Table of densities of states near the Fermi level for crystals that contain nickel

The table lists the densities of states near the Fermi level of 8 crystals that contain nickel, calculated with revPBE in GPAW. The crystal structures had been relaxed beforehand with PBEsol. The mean atomic mass requires no calculation of the crystal. It follows from the formula alone.

| crystal | DOS within 0.2 eV of the Fermi level (states/eV per atom) | mean atomic mass (u) |
|---|---|---|
| Ni3WSi3Ge (Pm) | 0.403 | 65 |
| Ni2SiGe (Pmn2_1) | 0.258 | 55 |
| CoNiRuSi6 (Imm2) | 0.341 | 43 |
| Ni2Cu3Ag (Pm) | 0.619 | 69 |
| CoNiSi4 (P4/mmm) | 0.184 | 38 |
| Hf3NiSi4 (Pm) | 0.459 | 88 |
| TiCoNi2Si4 (Pm) | 0.558 | 42 |
| FeCoNiPt (Pmmm) | 0.661 | 92 |

The density of states near the Fermi level and the mean atomic mass mostly rise together: crystals with a higher density of states near the Fermi level usually show a higher mean atomic mass. TiCoNi2Si4 and Ni3WSi3Ge go against this tendency: TiCoNi2Si4 has the higher density of states near the Fermi level of the two (0.558 states/eV per atom against 0.403 states/eV per atom), yet its mean atomic mass, 42 u, is lower than that of Ni3WSi3Ge, 65 u.